# Values of Debye temperature, formation energy and Young's modulus for crystals that contain hafnium

This table contains calculated Debye temperature, formation energy and Young's modulus for 7 crystals that contain hafnium. Method: MACE-MPA-0. Code: MACE 0.3.16.

| crystal | structure | elastic Debye temperature (K) | formation energy (eV/atom) | Young's modulus (GPa) |
|---|---|---|---|---|
| ZrHfGeSnO8 | Pmmm | 527 | -2.64 | 230.9 |
| Hf2SiGeO8 | P2/c | 526 | -3.06 | 235.8 |
| ZrHf5N6 | C2/m | 468 | -1.81 | 333.8 |
| ZrHfSn2O8 | P2 | 451 | -2.68 | 181.7 |
| HfAl3 | Cu3Au type | 422 | -0.38 | 171.3 |
| Hf3Co3Si2Ge | P-6 | 402 | -0.75 | 238.4 |
| HfHgCO | P3m1 | 226 | -0.64 | 82.6 |

Crystals with a higher formation energy tend to have a lower Debye temperature. An exception is ZrHfGeSnO8: its formation energy is higher than that of Hf2SiGeO8 (-2.64 eV/atom against -3.06 eV/atom), yet its Debye temperature is higher (527 K against 526 K). Extremes of Debye temperature: maximum 527 K (ZrHfGeSnO8), minimum 226 K (HfHgCO).